The following table gives the minimum direct gap and mean nearest-neighbour distance of 9 films that contain oxygen, as calculated with LDA in GPAW 26.7.0.

| crystal | crystal structure | film | minimum direct gap (eV) | mean nearest-neighbour distance (Å) |
|---|---|---|---|---|
| BaCO3(001) | Pnma | 8.9 Å | 3.6 | 1.552 |
| SiGeN2O(010) | Cc | 5.6 Å | 2.1 | 1.673 |
| Ga2O3(0001) | R-3c | 4.5 Å | 2.3 | 1.845 |
| GeO2(100) | rutile | 11.0 Å | 2.2 | 1.853 |
| HfTiO4(100) | I-4m2 | 7.7 Å | 3.3 | 1.887 |
| YTaO4(010) | P2/c | 16.1 Å | 4.3 | 1.943 |
| ZrO2(100) | P4_2/nmc | 8.9 Å | 3.1 | 2.029 |
| CuBiSeO(100) | P4/nmm | 3.9 Å | 0.5 | 2.196 |
| BaSnPbO4(001) | – | 13 Å, Pb at the surface | 2.8 | 2.202 |

For these crystals, the mean nearest-neighbour distance was not a useful guide to the minimum direct gap, as the two showed no clear relation.